Below, 7 crystals of space group P2/c are listed together with their band gap and volume per atom. All values were obtained from calculations with PBEsol in VASP.

```
crystal	band gap (eV)	volume per atom (Å³)
TaNbSb4	0.000	22.16
ZnWSe4	0.000	21.88
ZnWS4	0.000	20.39
Ti2SiGe3	0.000	15.07
GaInAg2O4	0.382	13.23
NdTaO4	0.355	12.93
ZnWO4	2.794	10.97
```

Values of volume per atom extend from 10.97 Å³, calculated for ZnWO4, up to 22.16 Å³, calculated for TaNbSb4. In most cases, the band gap is smaller where the volume per atom is larger.

An exception is formed by GaInAg2O4 and NdTaO4: GaInAg2O4 has the larger volume per atom (13.23 Å³ against 12.93 Å³), yet its band gap is larger (0.382 eV against 0.355 eV). The 3 crystals that contain oxygen have a mean volume per atom of 12.38 Å³, against 19.88 Å³ for the remaining ones.